### Crystals of space group I-43d compared by bulk modulus and minimum optical phonon frequency

Values of bulk modulus and minimum optical phonon frequency were computed with MACE-MPA-0 in MACE for 6 crystals of space group I-43d. They are listed below.

| crystal | bulk modulus (GPa) | min. optical phonon at Γ (cm⁻¹) |
|---|---|---|
| Si3N4 | 259.4 | 274.59 |
| Ge3N4 | 180.4 | 143.43 |
| Sn3N4 | 111.3 | 77.80 |
| La3Au3As4 | 71.9 | 30.99 |
| La3Pd3As4 | 69.2 | 26.23 |
| In4Si3O12 | 72.8 | -43.84 |

Of all crystals in the table, Si3N4 has the highest minimum optical phonon frequency, at 274.59 cm⁻¹. In4Si3O12 has the lowest, at -43.84 cm⁻¹. For most crystals in the table, a higher bulk modulus corresponds to a higher minimum optical phonon frequency. The trend is broken by In4Si3O12 and La3Au3As4. With 72.8 GPa, In4Si3O12 has a higher bulk modulus than La3Au3As4 with 71.9 GPa, but the minimum optical phonon frequency of In4Si3O12 (-43.84 cm⁻¹) is lower than that of La3Au3As4 (30.99 cm⁻¹). Separating the 3 crystals that contain nitrogen from the others gives mean minimum optical phonon frequencies of 165.27 cm⁻¹ and 4.46 cm⁻¹, respectively. In the series Si3N4 274.59 cm⁻¹, Ge3N4 143.43 cm⁻¹, Sn3N4 77.80 cm⁻¹, one element is replaced by the next one down its group, and the minimum optical phonon frequency decreases at every step. Negative entries in the phonon table represent imaginary frequencies, which show that the structure is not stable in the form given.